### Crystals of three elements: minimum direct gaps

Calculated minimum direct gaps for 13 crystals of three elements. Method: revPBE. Code: SIESTA 5.4.2. Note on geometry. Relaxed earlier with PBE, a different method. Mean atomic mass here is a formula value, not an output of the runs.

```
crystal	structure	mean atomic mass (u)	minimum direct gap (eV)
LiCoO2	R-3m	24	0.978
B6P5N	P31m	19	1.382
Hf3TiO8	P-4m2	59	2.287
NaCoO2	R-3m	28	0.886
YNbO4	P2_1/c	41	2.099
Ga8AsP7	F-43m	53	1.535
B2PN	R3m	17	1.484
Sn2CO6	C222	38	1.601
Hf3SnO8	P-4m2	65	2.417
ZrHfO4	P2_1	56	3.755
CdPbS2	R3m	96	1.586
TaBiO4	I4_1/amd	76	3.466
Ta2Zn2O7	Fd-3m	55	2.240
```

- For minimum direct gap, ZrHfO4 is at the top with 3.755 eV and NaCoO2 at the bottom with 0.886 eV.
- Mean atomic mass and minimum direct gap tend to rise together here. There are exceptions.
- CdPbS2 and ZrHfO4 go against this. Mean atomic mass: 96 u for CdPbS2, 56 u for ZrHfO4. Minimum direct gap: 1.586 eV for CdPbS2, 3.755 eV for ZrHfO4. So CdPbS2 has the higher mean atomic mass but the smaller minimum direct gap.
- Average minimum direct gap: 2.820 eV over the 3 crystals that contain hafnium, 1.726 eV over all others.
- Close in mean atomic mass, not in minimum direct gap. ZrHfO4: 56 u and 3.755 eV. Ta2Zn2O7: 55 u and 2.240 eV.